### Density and mean nearest-neighbour distance for a set of crystals that contain oxygen

This table covers 8 crystals that contain oxygen. The columns give density and mean nearest-neighbour distance, calculated with PET-MAD-S 1.6 using UPET. Unlike the other columns, the mean atomic mass follows from the formula and was not calculated.

```
crystal            mean atomic mass (u)  density (g/cm³)  mean nearest-neighbour distance (Å)
KScHf2O6 (Amm2)                   53.70            6.474                                2.083
La2CrO6 (I-42m)                   47.31            5.016                                1.983
KIO3 (P2_1/m)                     42.80            3.696                                2.020
NiO (rock salt)                   37.35            7.134                                2.056
Li2TiWO6 (P4/m)                   34.16            5.361                                1.985
ScNbO4 (P-4m2)                    33.64            5.301                                2.004
V2O5 (I4/mmm)                     25.98            2.838                                1.777
Li2CO3 (P6_3/mcm)                 12.31            2.549                                1.567
```

Crystals with a higher density mostly have a larger mean nearest-neighbour distance as well. Li2TiWO6 and KIO3 go against the tendency. The density is higher for Li2TiWO6, at 5.361 g/cm³ against 3.696 g/cm³. Its mean nearest-neighbour distance is still smaller, at 1.985 Å against 2.020 Å. Of all entries, NiO has the highest density (7.134 g/cm³). Li2CO3 has the lowest (2.549 g/cm³).